# Calculation results for crystals that contain strontium, minimum direct gap, density and mean nearest-neighbour distance

The table lists the minimum direct gap, density and mean nearest-neighbour distance of 7 crystals that contain strontium. All values were calculated with r2SCAN in VASP.

| crystal | structure | minimum direct gap (eV) | density (g/cm³) | mean nearest-neighbour distance (Å) |
|---|---|---|---|---|
| BaSrScNbO6 | R3 | 3.384 | 5.6 | 2.1478 |
| SrGeO3 | P6_3mc | 4.081 | 5.2 | 2.0377 |
| Sr3Zr2HfO9 | Cmmm | 4.287 | 6.0 | 2.2261 |
| SrH2 | Pnma | 4.341 | 3.3 | 2.4742 |
| CsSrBr3 | Pnma | 5.057 | 3.9 | 3.1548 |
| CsRbSr2Cl6 | Amm2 | 6.003 | 3.0 | 2.9837 |
| SrF2 | fluorite | 7.672 | 4.3 | 2.5100 |

The minimum direct gap tends to follow the mean nearest-neighbour distance. It is mostly larger where the mean nearest-neighbour distance is larger. CsSrBr3 and SrF2 break the tendency. With 3.1548 Å, the mean nearest-neighbour distance of CsSrBr3 is larger than the 2.5100 Å of SrF2. Its minimum direct gap, 5.057 eV, is smaller than the 7.672 eV of SrF2. The minimum direct gap ranges from 3.384 eV for BaSrScNbO6 to 7.672 eV for SrF2.